Using MACE 0.3.16 and MACE-MPA-0, we determined the bulk modulus and elastic constant C11 of 8 crystals that contain tantalum. The table summarizes these results.

```
crystal                   bulk modulus (GPa)  C11 (GPa)
Li2TaOsS6 (R3)                            51      81.52
BaTaPO2 (P4/mmm)                         118     218.35
ZrTaGe2 (P4/mmm)                         134     220.19
TaVCo4 (F-43m)                           192     275.73
Ta5Co11 (P4mm)                           211     278.10
KTaO3 (cubic perovskite)                 175     374.65
HfTa2CN2 (P-3m1)                         300     481.53
TaW7 (Im-3m)                             356     577.02
```

The data showed a general tendency for the bulk modulus to be higher where the elastic constant C11 was higher. One deviation concerned KTaO3 and TaVCo4. Although KTaO3 had the higher elastic constant C11, with 374.65 GPa against 275.73 GPa, its bulk modulus (175 GPa) was lower than that of TaVCo4 (192 GPa). Of the crystals listed, TaW7 had the highest bulk modulus (356 GPa) and Li2TaOsS6 the lowest (51 GPa).